The table below lists the minimum direct gap and electron affinity of 6 films with (11-20) faces that contain nitrogen, as I calculated them with rev-vdW-DF2 in CP2K.

| crystal | crystal structure | film | minimum direct gap (eV) | electron affinity (eV) |
|---|---|---|---|---|
| AlBN2(11-20) | – | 7 Å, N at the surface | 2.44 | 2.73 |
| AlGaAsN(11-20) | P3m1 | 3.6 Å | 2.15 | 3.29 |
| Al5B5P2N8(11-20) | – | 7 Å, P at the surface | 1.85 | 3.82 |
| Al5B5Sb2N8(11-20) | – | 7 Å, Sb at the surface | 1.35 | 3.94 |
| Al5B5As2N8(11-20) | – | 7 Å, As at the surface | 1.58 | 3.95 |
| InBSbN(11-20) | P3m1 | 7.2 Å | 0.34 | 4.26 |

In this table the largest electron affinity belongs to InBSbN(11-20), with 4.26 eV, and the smallest electron affinity to AlBN2(11-20), with 2.73 eV. In most pairs of crystals, the one with the larger electron affinity has the smaller minimum direct gap. One deviation concerns Al5B5As2N8(11-20) and Al5B5Sb2N8(11-20): with 3.95 eV against 3.94 eV, Al5B5As2N8(11-20) has the larger electron affinity, yet its minimum direct gap, 1.58 eV, is larger than the 1.35 eV of Al5B5Sb2N8(11-20).